The table lists 11 crystals that contain mercury with their volume per atom and density. We calculated these values with MACE-MPA-0, using MACE. The mean atomic mass is not a computed result. It follows directly from the chemical formula.

| crystal | structure | mean atomic mass (u) | volume per atom (Å³) | density (g/cm³) |
|---|---|---|---|---|
| Mg3HgTe2S2 | P3m1 | 74.10 | 29.36 | 4.19 |
| Li2HgSiTeSe3 | P1 | 75.88 | 26.73 | 4.71 |
| Mg2Cd2HgSe5 | P3m1 | 86.89 | 29.16 | 4.95 |
| MgHgH3F | Amm2 | 41.15 | 12.63 | 5.41 |
| Zn3HgSe2S2 | P3m1 | 77.35 | 23.63 | 5.43 |
| HgPbSe2 | P3m1 | 141.43 | 36.07 | 6.51 |
| Hg2AsI | R3m | 150.75 | 35.20 | 7.11 |
| ScInHgC2 | P-4m2 | 76.88 | 17.81 | 7.17 |
| Hg2SeS | Cm | 128.05 | 29.06 | 7.32 |
| Zn3CdHg2O6 | Cm | 67.14 | 13.55 | 8.23 |
| Hg2GePbO6 | R32 | 77.70 | 13.12 | 9.83 |

- HgPbSe2 has the largest volume per atom in the table, at 36.07 Å³. MgHgH3F has the smallest, at 12.63 Å³.
- We observe a positive trend between the volume per atom and the mean atomic mass. Exceptions may occur.
- Compare Mg3HgTe2S2 with Hg2GePbO6. The volume per atom is larger for Mg3HgTe2S2 (29.36 Å³ against 13.12 Å³). The mean atomic mass is lower for Mg3HgTe2S2 (74.10 u against 77.70 u).
- We separate the 5 crystals that contain selenium from the rest. Their mean volume per atom is 28.93 Å³, against 20.28 Å³ for the others.